Table of crystals that contain iodine with their minimum direct gaps

Below you'll find minimum direct gaps for 9 crystals that contain iodine. These are calculated values (PBEsol, run in FLEUR). The atomic positions and cells were relaxed with PBE first, and the calculations here were run on those structures. The mean atomic mass isn't a calculated result. It follows directly from the formula.

```
crystal          mean atomic mass (u)  minimum direct gap (eV)
LiI (rock salt)                    67                     4.11
Cs5RbI6 (P2/m)                    126                     3.53
K2PtI6 (Fm-3m)                    115                     0.38
Rb2TeI6 (Fm-3m)                   118                     1.59
CsI (CsCl type)                   130                     3.62
Mn2BiI (P-6m2)                    111                     0.42
Na2ICl (R-3m)                      52                     3.01
Li2ICl (R-3m)                      44                     3.24
Cu2IBr (Pmc2_1)                    83                     0.64
```

The minimum direct gap and the mean atomic mass don't appear to be related in any obvious way here. At the top end for minimum direct gap is LiI with 4.11 eV. At the bottom is K2PtI6 with 0.38 eV.